**Computed mean nearest-neighbour distance, minimum direct gap and density of crystals of space group R3m**

Below are mean nearest-neighbour distance, minimum direct gap and density of 14 crystals of space group R3m, calculated with PBE using ABINIT 10.8.3. Mean atomic masses come straight from the formulas, not from the calculations.

```
crystal   mean nearest-neighbour distance (Å)  minimum direct gap (eV)  density (g/cm³)  mean atomic mass (u)
BaHfO2F2                                2.214                      4.7            7.171                 64.30
MgHgTeSe                                2.721                      0.2            5.606                107.87
ZnCdTe2                                 2.728                      0.6            5.471                108.25
NaBiSeS                                 2.915                      1.5            5.462                 85.75
InAlSb2                                 2.738                      0.2            4.818                 96.33
GaAlAs2                                 2.483                      0.7            4.330                 61.64
GaInP2                                  2.435                      0.5            4.326                 61.62
NaSbSeS                                 2.859                      1.1            4.254                 63.95
NaAsSeS                                 2.716                      1.6            3.917                 52.24
Sc2O3                                   2.065                      3.6            3.661                 27.58
Al2O3                                   1.884                      4.0            3.632                 20.39
NaPSeS                                  2.630                      1.2            3.336                 41.25
CsKICl                                  3.445                      3.8            3.081                 83.59
AlBP2                                   2.090                      1.4            2.556                 24.93
```

As a rule, the entries with a larger mean nearest-neighbour distance are also those with a higher mean atomic mass. Compare NaAsSeS with BaHfO2F2. NaAsSeS has the larger mean nearest-neighbour distance, 2.716 Å against 2.214 Å, and still its mean atomic mass of 52.24 u is lower than the 64.30 u of BaHfO2F2. In NaPSeS 2.630 Å, NaAsSeS 2.716 Å, NaSbSeS 2.859 Å, NaBiSeS 2.915 Å, only one element changes, going down a group, and the mean nearest-neighbour distance increases every time.